Minimum direct gaps across crystals that contain aluminium

The table below lists the minimum direct gaps of 13 crystals that contain aluminium, calculated with HSE06 in VASP. The atomic positions and cell shapes had already been relaxed with PBEsol, not with the method used for these calculations. The mean atomic mass column needs no calculation, since it is fixed by the formula of each crystal.

```json
[
  {"crystal": "AlGa2In2Sb5", "structure": "R3m", "mean atomic mass (u)": 100, "minimum direct gap (eV)": 0.4},
  {"crystal": "Al2GaSb2P", "structure": "Imm2", "mean atomic mass (u)": 66, "minimum direct gap (eV)": 1.3},
  {"crystal": "ScAlGa2N4", "structure": "P-42m", "mean atomic mass (u)": 33, "minimum direct gap (eV)": 4.2},
  {"crystal": "GaAl3N4", "structure": "P3m1", "mean atomic mass (u)": 26, "minimum direct gap (eV)": 4.7},
  {"crystal": "MgAl4CdO8", "structure": "F-43m", "mean atomic mass (u)": 27, "minimum direct gap (eV)": 5.3},
  {"crystal": "LaAlP2", "structure": "P3m1", "mean atomic mass (u)": 57, "minimum direct gap (eV)": 1.6},
  {"crystal": "Sc2AlGaN4", "structure": "P4/mmm", "mean atomic mass (u)": 30, "minimum direct gap (eV)": 1.9},
  {"crystal": "Al2BAs3", "structure": "P3m1", "mean atomic mass (u)": 48, "minimum direct gap (eV)": 1.1},
  {"crystal": "Al2GaSb3", "structure": "Imm2", "mean atomic mass (u)": 81, "minimum direct gap (eV)": 1.7},
  {"crystal": "LuAl3N4", "structure": "P3m1", "mean atomic mass (u)": 39, "minimum direct gap (eV)": 4.2},
  {"crystal": "ScAlO3", "structure": "R3", "mean atomic mass (u)": 24, "minimum direct gap (eV)": 6.5},
  {"crystal": "ScAl3O6", "structure": "R3", "mean atomic mass (u)": 22, "minimum direct gap (eV)": 7.2},
  {"crystal": "ScAlBi2O6", "structure": "P4/mmm", "mean atomic mass (u)": 59, "minimum direct gap (eV)": 2.2}
]
```

The minimum direct gap ranges from 0.4 eV for AlGa2In2Sb5 to 7.2 eV for ScAl3O6. Sorting the table by minimum direct gap shows the mean atomic mass mostly decreasing as the minimum direct gap increases. The trend has exceptions. Al2GaSb3 has a larger minimum direct gap than Al2BAs3 (1.7 eV against 1.1 eV), yet its mean atomic mass, 81 u, is higher than that of Al2BAs3, 48 u. Averaged over the 4 crystals that contain oxygen, the minimum direct gap is 5.3 eV. For the remaining crystals the mean is 2.3 eV.